## Shear modulus, elastic constant C44 and elastic constant C11 of crystals that contain oxygen

Calculated with MACE-MPA-0+D3(BJ) in MACE 0.3.16, the shear modulus, elastic constant C44 and elastic constant C11 of 9 crystals that contain oxygen are listed here.

| crystal | shear modulus (GPa) | C44 (GPa) | C11 (GPa) |
|---|---|---|---|
| YAlO3 (cubic perovskite) | 138 | 143 | 376.71 |
| ScAl3O6 (R3) | 117 | 112 | 406.24 |
| LuNbSi2O8 (I-4m2) | 94 | 88 | 388.62 |
| NaNbO3 (P4/mbm) | 99 | 79 | 218.35 |
| ScInO3 (R32) | 70 | 71 | 277.99 |
| NaCoO2 (R-3m) | 62 | 60 | 221.00 |
| BaO (rock salt) | 36 | 32 | 127.39 |
| Sr2Ca2As2O (I4/mmm) | 33 | 29 | 123.25 |
| GaInCu2O4 (P-3m1) | 42 | 24 | 176.73 |

Elastic constant C44 and elastic constant C11 tend to rise together in this table. The tendency fails for YAlO3 and ScAl3O6: elastic constant C44 143 GPa against 112 GPa, elastic constant C11 376.71 GPa against 406.24 GPa. The crystal with the higher elastic constant C44, YAlO3, has the lower elastic constant C11. ScAl3O6 has the highest elastic constant C11 in the table, 406.24 GPa. The lowest belongs to Sr2Ca2As2O, with 123.25 GPa.